# Crystals of space group Pmm2 compared by longitudinal speed of sound and minimum optical phonon frequency

Each row is one of 9 crystals of space group Pmm2. The columns give longitudinal speed of sound and minimum optical phonon frequency. Every value was calculated with PET-MAD-S 1.6, using UPET 0.3.1.

| crystal | longitudinal speed of sound (km/s) | min. optical phonon at Γ (cm⁻¹) |
|---|---|---|
| TiWCN | 7.4 | 235 |
| TiWC2 | 7.0 | 189 |
| WMoSiC | 6.2 | 121 |
| ZrHf3CN3 | 5.9 | 96 |
| Al2In4AsP5 | 5.2 | 49 |
| TiWGe2 | 4.8 | 125 |
| AlGaIn2Sb4 | 3.8 | 45 |
| AlGa3Bi3P | 3.7 | 43 |
| TlCdAg2 | 2.6 | 45 |

At the top of the longitudinal speed of sound range is TiWCN, with 7.4 km/s. At the bottom is TlCdAg2, with 2.6 km/s. Sorting by minimum optical phonon frequency roughly sorts by longitudinal speed of sound too. The crystals with a higher minimum optical phonon frequency mostly show a higher longitudinal speed of sound. The trend fails for TiWGe2 and ZrHf3CN3. By minimum optical phonon frequency, TiWGe2 is ahead: 125 cm⁻¹ against 96 cm⁻¹. By longitudinal speed of sound, the result is lower for TiWGe2: 4.8 km/s against 5.9 km/s. A mean longitudinal speed of sound of 6.6 km/s holds for the 4 crystals that contain carbon. The remaining ones average 4.0 km/s.